**Calculated band gap, electron affinity and ionisation energy of sheets that contain gallium**

Calculations were carried out with CP2K 2026.2 at the PBE+D3(BJ) level for 11 sheets that contain gallium. The band gap, electron affinity and ionisation energy obtained are listed below.

```
crystal	form	band gap (eV)	electron affinity (eV)	ionisation energy (eV)
LiGaCl4	single layer	3.3	4.57	7.854
Ga8Se7S	single layer	2.0	3.76	5.802
GaS	3 layers	1.9	3.87	5.741
Ga2SeS	2 layers	1.7	3.91	5.636
GaSe	parallel, Se over Ga	1.5	3.98	5.460
Ga2Te2ICl	4 layers	1.5	4.14	5.605
Ga4TeSe2S	2 layers	1.3	3.68	5.020
Ga3TeSe2	2 layers	1.2	3.93	5.152
GaP	single layer	1.2	4.15	5.307
GaInTeSe	2 layers	0.9	4.25	5.130
GaTe	4 layers	0.5	3.65	4.135
```

A higher ionisation energy is, in most cases, accompanied by a larger band gap. A departure from this tendency is seen for Ga3TeSe2 and Ga4TeSe2S. Although the ionisation energy of Ga3TeSe2 (5.152 eV) is higher than that of Ga4TeSe2S (5.020 eV), its band gap is smaller, at 1.2 eV against 1.3 eV.

For the 5 entries that contain tellurium, the band gap averages 1.1 eV. The remaining entries average 1.9 eV. Of all entries, LiGaCl4 has the largest band gap and GaTe the smallest, with 3.3 eV and 0.5 eV respectively.